## Computed work function and maximum atomic spin moment for a set of films with (100) faces

For 14 films with (100) faces, we report the work function and maximum atomic spin moment as obtained from calculations with PBEsol, run in VASP.

| crystal | crystal structure | film | work function (eV) | max. spin moment of an atom (μB) |
|---|---|---|---|---|
| Fe5Ni2(100) | C2/m | 4.1 Å | 4.73 | 2.717 |
| Fe4Co(100) | C2/m | 17.1 Å | 4.26 | 2.778 |
| FeCo4(100) | C2/m | 10.7 Å | 4.74 | 2.594 |
| Co3Ag(100) | Pmmn | 6.2 Å | 5.00 | 1.781 |
| ThCo2Sn2(100) | P4/nmm | 6.6 Å | 4.15 | 0.564 |
| Mn2As(100) | P4/nmm | 3.6 Å | 4.16 | 3.275 |
| Mo3Si3S2O10(100) | – | 10 Å, S at the surface | 5.19 | 0.184 |
| FeNi2Pd2Pt(100) | C2 | 6.5 Å | 5.26 | 3.121 |
| Fe4Ni(100) | C2/m | 5.7 Å | 4.20 | 2.815 |
| V5S2O8(100) | – | 11 Å, S at the surface | 5.79 | 1.254 |
| GdAl3Cu(100) | I4mm | 4.1 Å | 4.23 | 6.824 |
| Mn2AlB2(100) | Cmmm | 7.2 Å | 4.58 | 2.446 |
| Fe2As(100) | P4/nmm | 8.9 Å | 4.66 | 2.549 |
| InCo2Sb(100) | P2_1 | 14.8 Å | 4.21 | 1.014 |

In this table, the maximum atomic spin moment and the work function show no clear relation to each other. The work function ranges from 4.15 eV for ThCo2Sn2(100) up to 5.79 eV for V5S2O8(100).